## Results for crystals that contain oxygen: band gap, maximum zone-centre phonon frequency without LO shift and mean nearest-neighbour distance

We calculated the band gap, maximum zone-centre phonon frequency without LO shift and mean nearest-neighbour distance of 7 crystals that contain oxygen with PBEsol, using VASP, and the results are given below.

| crystal | structure | band gap (eV) | max. phonon at Γ, no LO shift (cm⁻¹) | mean nearest-neighbour distance (Å) |
|---|---|---|---|---|
| KTaO3 | Cmmm | 2.1 | 808.2 | 2.132 |
| Ba2TaRuO6 | Fm-3m | 0.0 | 788.4 | 2.172 |
| RuO2 | rutile | 0.0 | 716.6 | 1.934 |
| BiSbO4 | Cmmm | 0.9 | 688.2 | 2.054 |
| Zr4HfO10 | I4/mmm | 3.3 | 683.5 | 2.188 |
| ZnMoO3 | R-3 | 0.0 | 682.7 | 1.984 |
| BaCa3O4 | C2/m | 2.9 | 464.7 | 2.381 |

As a tendency, crystals with a larger band gap also showed a larger mean nearest-neighbour distance. BiSbO4 and Ba2TaRuO6 went against this. BiSbO4 had the larger band gap, 0.9 eV against 0.0 eV, but its mean nearest-neighbour distance, 2.054 Å, was smaller than the 2.172 Å of Ba2TaRuO6.